# Computed elastic constant C33 and electronic permittivity of crystals that contain silicon

The table lists the elastic constant C33 and electronic permittivity of 6 crystals that contain silicon, calculated at the r2SCAN level with the unnamed code.

| crystal | C33 (GPa) | electronic relative permittivity |
|---|---|---|
| ZnSiAs2 (I-42d) | 119.2 | 10.991 |
| ZnSiP2 (I-42d) | 148.2 | 9.488 |
| HfSiC2 (P6_3mc) | 283.1 | 10.846 |
| Zn2SiSnO6 (R3) | 329.2 | 4.037 |
| Mg2SiGeO6 (R3) | 340.5 | 3.197 |
| ThSiO4 (I4_1/amd) | 402.2 | 3.506 |

Of all entries, ThSiO4 shows the highest elastic constant C33, 402.2 GPa, whereas the elastic constant C33 of ZnSiAs2, 119.2 GPa, is the lowest. In general, the elastic constant C33 is lower where the electronic permittivity is higher, although the relation is not strict.

One departure from the trend concerns HfSiC2 and ZnSiP2: the electronic permittivity of HfSiC2 is higher (10.846 versus 9.488), yet its elastic constant C33 (283.1 GPa) is higher than that of ZnSiP2 (148.2 GPa). ZnSiAs2 and HfSiC2 are almost identical in electronic permittivity, with 10.991 and 10.846, but differ markedly in elastic constant C33: 119.2 GPa against 283.1 GPa. Crystals that contain oxygen, 3 in number, show a mean elastic constant C33 of 357.3 GPa, whereas the others show a mean of 183.5 GPa.